Results for crystals that contain phosphorus: minimum direct gaps

For 12 crystals that contain phosphorus, the table shows minimum direct gaps. These are results of PBE+D3(BJ) calculations run in GPAW 26.7.0. Before these calculations, each structure was relaxed using PBEsol. The column of mean atomic mass needs no calculation, only the formula.

| crystal | structure | mean atomic mass (u) | minimum direct gap (eV) |
|---|---|---|---|
| AlPO4 | P3_121 | 20.3 | 5.88 |
| NaMgP | P6_3mc | 26.1 | 0.87 |
| AlP | zinc blende | 29.0 | 3.25 |
| Zn3P2O8 | P2_1/c | 29.7 | 3.81 |
| GaP | wurtzite | 50.3 | 1.47 |
| Ga2InP3 | I-4m2 | 57.9 | 1.29 |
| AlIn2P3 | Imm2 | 58.3 | 1.42 |
| Al6Sb3As2P | Cm | 59.0 | 0.46 |
| Ga2AsP | I-42d | 61.3 | 1.23 |
| GaIn3P4 | Pmm2 | 67.3 | 0.82 |
| Ga2InAs2P | Imm2 | 72.5 | 0.39 |
| AlIn4As3P2 | C2 | 77.3 | 0.52 |

Crystals with a higher mean atomic mass mostly have a smaller minimum direct gap. One exception: GaP has a higher mean atomic mass than NaMgP, 50.3 u against 26.1 u, but a larger minimum direct gap, 1.47 eV against 0.87 eV. At the top of the range in minimum direct gap stands AlPO4, with 5.88 eV. At the bottom stands Ga2InAs2P, with 0.39 eV.